### Table of mean nearest-neighbour distance and formation energy for crystals that contain molybdenum

Listed below are the calculated mean nearest-neighbour distance and formation energy of 11 crystals that contain molybdenum. The calculations were done with PET-OMat-S in UPET.

```
crystal	mean nearest-neighbour distance (Å)	formation energy (eV/atom)
Nb2NiWMo4 (P4/mmm)	2.739	0.07
WMo6 (C2/m)	2.737	0.00
W2Mo (C2/m)	2.750	-0.01
WMo (P2_1/m)	2.745	-0.01
ZrFe3Mo3Sn6 (Cmm2)	2.776	-0.02
WMoN2 (Imm2)	2.183	-0.31
Zr4Mo2BN (P-3m1)	2.481	-0.32
TaNbAl12Mo2 (Pmmm)	2.699	-0.33
MoSi (P2_13)	2.446	-0.36
WMoB4 (P-6m2)	1.935	-0.38
TiMoC2 (R-3m)	2.169	-0.48
```

In most cases, a larger mean nearest-neighbour distance goes together with a higher formation energy. The trend does not hold for ZrFe3Mo3Sn6 and Nb2NiWMo4. Although ZrFe3Mo3Sn6 has the larger mean nearest-neighbour distance of the two (2.776 Å against 2.739 Å), its formation energy is lower than that of Nb2NiWMo4 (−0.02 eV/atom against 0.07 eV/atom). At the two ends of the range in mean nearest-neighbour distance are ZrFe3Mo3Sn6, with 2.776 Å, and WMoB4, with 1.935 Å.